Calculated mean nearest-neighbour distance, minimum direct gap and electron affinity for sheets that contain zinc

The following table collects the mean nearest-neighbour distance, minimum direct gap and electron affinity for 12 sheets that contain zinc. Every entry comes from a calculation with PBE+D3(BJ) in GPAW.

| crystal | form | mean nearest-neighbour distance (Å) | minimum direct gap (eV) | electron affinity (eV) |
|---|---|---|---|---|
| ZnPbSe2 | single layer | 2.59 | 1.62 | 4.56 |
| MgZnBr4 | single layer | 2.64 | 3.62 | 3.61 |
| ZnGeBr6 | single layer | 2.53 | 1.46 | 5.44 |
| ZnCdCl4 | 2 layers | 2.51 | 3.92 | 3.88 |
| ZnWO4 | single layer | 1.86 | 3.68 | 4.08 |
| ZnCl2 | 5 layers | 2.29 | 3.89 | 3.77 |
| CaZnCl4 | single layer | 2.53 | 4.32 | 3.75 |
| ZnSe | 2 layers | 2.51 | 2.03 | 3.72 |
| Ta2ZnS4 | single layer | 2.48 | 0.92 | 5.22 |
| ZnPS3 | 3 layers | 2.14 | 2.37 | 3.91 |
| ZnCdP2S6 | 2 layers | 2.16 | 2.43 | 4.05 |
| ZnPTe3 | single layer | 2.49 | 0.56 | 4.24 |

Comparing the columns, crystals with a larger minimum direct gap mostly have a smaller electron affinity. An exception appears with ZnWO4 and ZnSe. Although ZnWO4 has the larger minimum direct gap (3.68 eV against 2.03 eV), its electron affinity of 4.08 eV is larger than the 3.72 eV of ZnSe.

The electron affinity ranges from 3.61 eV for MgZnBr4 up to 5.44 eV for ZnGeBr6. If we pick out the 3 crystals that contain chlorine, their mean electron affinity is 3.80 eV, compared with 4.31 eV for the remaining ones.